Reading a table of lattice parameter a, lattice parameter b and density for crystals of space group C222 that contain oxygen

We calculated the lattice parameter a, lattice parameter b and density of 17 crystals of space group C222 that contain oxygen with MACE-MPA-0+D3(BJ), running the calculations in MACE. The table gathers the results. The mean atomic mass in the table is not a result of the calculations. It follows directly from the chemical formula.

```
crystal,a (Å),b (Å),density (g/cm³),mean atomic mass (u)
Si2SnO6,5.22,9.5834,3.08,30.10
HfSi2O6,5.18,9.8713,3.61,36.74
TiSi2O6,5.16,9.4775,2.35,22.23
Zr2HfTiO8,5.62,10.4685,5.38,44.73
ZrHf2TiO8,5.60,10.3898,6.35,52.01
Zr2HfGeO8,5.57,10.4129,5.75,46.80
Zr3TiO8,5.64,10.5083,4.45,37.46
ZrSi4GeO12,5.17,9.3863,2.72,26.01
Y2TaNbO8,5.67,11.2232,5.33,48.30
Hf2GeO6,6.06,10.0633,4.42,58.40
Zr2HfSiO8,5.50,10.1766,5.55,43.08
Hf2SnO6,6.20,10.4916,4.32,63.52
Zr2HfSnO8,5.68,10.6938,5.84,50.64
Hf3TiO8,5.58,10.3273,7.33,59.28
GeC2O6,4.54,8.3385,3.34,21.41
Ge2SnO6,5.51,9.7450,3.60,40.00
Zr3HfO8,5.73,10.6843,5.50,48.35
```

Of all the crystals listed, Hf2SnO6 has the largest lattice parameter a and GeC2O6 the smallest lattice parameter a, with 6.20 Å and 4.54 Å. As a rough rule, crystals with a larger lattice parameter a also tend to have a higher mean atomic mass. The trend breaks for Zr3TiO8 and Zr2HfGeO8: Zr3TiO8 has a larger lattice parameter a (5.64 Å, against 5.57 Å for Zr2HfGeO8), but the mean atomic mass of Zr3TiO8 is lower, at 37.46 u against 46.80 u. Even with nearly equal lattice parameter a, at 5.64 Å for Zr3TiO8 and 5.58 Å for Hf3TiO8, the two crystals differ clearly in mean atomic mass, which is 37.46 u and 59.28 u. If we take only the crystals that contain hafnium, there are 10 of them, and their mean lattice parameter a is 5.67 Å. The remaining ones come to 5.27 Å. In Zr2HfSiO8 5.50 Å, Zr2HfGeO8 5.57 Å, Zr2HfSnO8 5.68 Å, a single element is replaced by the next one down its group each time, and the lattice parameter a goes up with each replacement.